## Computed band gap, lattice parameter a and density of crystals of space group P-31m that contain oxygen

The table lists the band gap, lattice parameter a and density of 8 crystals of space group P-31m that contain oxygen. All values were calculated with vdW-DF-C09 in SIESTA.

| crystal | band gap (eV) | a (Å) | density (g/cm³) |
|---|---|---|---|
| La2MoO6 | 1.6 | 5.7939 | 5.978 |
| Al2MoO6 | 1.6 | 4.7931 | 4.818 |
| In2MoO6 | 1.9 | 5.3037 | 6.497 |
| CaRh2O6 | 0.0 | 5.1999 | 5.155 |
| CaIr2O6 | 0.0 | 5.2670 | 7.677 |
| CaCo2O6 | 0.0 | 4.8353 | 4.220 |
| Ag5Pb2O6 | 0.0 | 5.9573 | 8.785 |
| Tl2MoO6 | 0.9 | 5.4870 | 8.527 |

Crystals with a larger lattice parameter a mostly have a higher density as well. There are exceptions. La2MoO6 is an exception. Its lattice parameter a is larger than that of CaIr2O6 (5.7939 Å against 5.2670 Å). Yet its density is lower: 5.978 g/cm³ against 7.677 g/cm³. For the 3 crystals that contain calcium, the lattice parameter a averages 5.1007 Å. For the remaining crystals it averages 5.4670 Å. Replacing one element by the next one down its group raises the lattice parameter a each time: CaCo2O6 4.8353 Å, CaRh2O6 5.1999 Å, CaIr2O6 5.2670 Å. Among these crystals, the lattice parameter a of Ag5Pb2O6 is largest, at 5.9573 Å. The lattice parameter a of Al2MoO6 is smallest, at 4.7931 Å.